### Calcium-doped crystals: change in volume per atom and substitution energy

We calculated change in volume per atom and substitution energy for 14 calcium-doped crystals. The method was PET-MAD-S 1.6. The program was UPET. The results are listed below.

| crystal | crystal structure | defect | change in volume (%) | substitution energy (eV) |
|---|---|---|---|---|
| BaAlSi | P-6m2 | Ca-doped, cell of 24 atoms | -2.072 | 0.36 |
| BaPtSi3 | I4mm | Ca-doped, cell of 25 atoms | -1.987 | -0.02 |
| SrSi2 | I4_1/amd | Ca-doped, cell of 30 atoms | -1.081 | 0.12 |
| SrGe2 | CdI2 type | Ca-doped, cell of 27 atoms | -1.043 | 0.15 |
| K4BrCl3 | R-3m | Ca-doped, +1% biaxial strain in the (0001) plane, cell of 32 atoms | -1.032 | -0.23 |
| SrCd | CsCl type | Ca-doped, cell of 32 atoms | -0.925 | 0.02 |
| LaBC | I4mm | Ca-doped, cell of 24 atoms | -0.788 | 1.47 |
| BaSrBi6 | P4/mmm | Ca-doped, cell of 32 atoms | -0.741 | 0.44 |
| SrPt2Si | P6_222 | Ca-doped, cell of 36 atoms | -0.522 | -0.04 |
| Cs2SeBr6 | Fm-3m | Ca-doped, cell of 36 atoms | -0.503 | -0.78 |
| LaB6 | Pm-3m | Ca-doped, cell of 28 atoms | -0.455 | 0.66 |
| LaP | rock salt | Ca-doped, cell of 32 atoms | -0.333 | 1.33 |
| CsRbPtI6 | F-43m | Ca-doped, cell of 36 atoms | 0.364 | -0.88 |
| Na3WN3 | Cc | Ca-doped, cell of 28 atoms | 2.078 | -1.72 |

In this table, substitution energy and change in volume per atom show no clear relation.

The defects carry no charge. Atoms added or removed are taken from or given to the pure elements.